We look at 11 films with (001) faces that contain sulfur. The table gives their mean nearest-neighbour distance and band gap. The values were calculated in VASP 6.6.1 with PBEsol.

| crystal | crystal structure | film | mean nearest-neighbour distance (Å) | band gap (eV) |
|---|---|---|---|---|
| OsS2(001) | Pa-3 | 8.4 Å | 2.2395 | 0.50 |
| LaYS2(001) | – | 11 Å, La at the surface | 2.7386 | 0.00 |
| Na2S(001) | Pnma | 8.3 Å | 2.6825 | 1.90 |
| SnS2(001) | Fd-3m | 10.4 Å | 2.5213 | 0.87 |
| CdBiS2Cl(001) | Pnma | 12.5 Å | 2.5591 | 0.99 |
| MnS2(001) | Pa-3 | 10.9 Å | 2.2242 | 0.00 |
| Pb3SeS2(001) | Immm | 19.0 Å | 2.8610 | 0.00 |
| MnS(001) | rock salt | 14.9 Å | 2.4454 | 0.00 |
| AlGaS3(001) | C2/m | 13.5 Å | 2.2620 | 1.26 |
| TaAgS3(001) | Pnma | 6.1 Å | 2.3513 | 0.44 |
| Na3SbS4(001) | I-43m | 10.7 Å | 2.5560 | 2.02 |

The mean nearest-neighbour distance ranges from 2.2242 Å for MnS2(001) to 2.8610 Å for Pb3SeS2(001). Is the band gap related to the mean nearest-neighbour distance here? The table shows no clear link. CdBiS2Cl(001) and Na3SbS4(001) are almost alike in mean nearest-neighbour distance, with 2.5591 Å and 2.5560 Å. In band gap they are clearly apart, with 0.99 eV and 2.02 eV.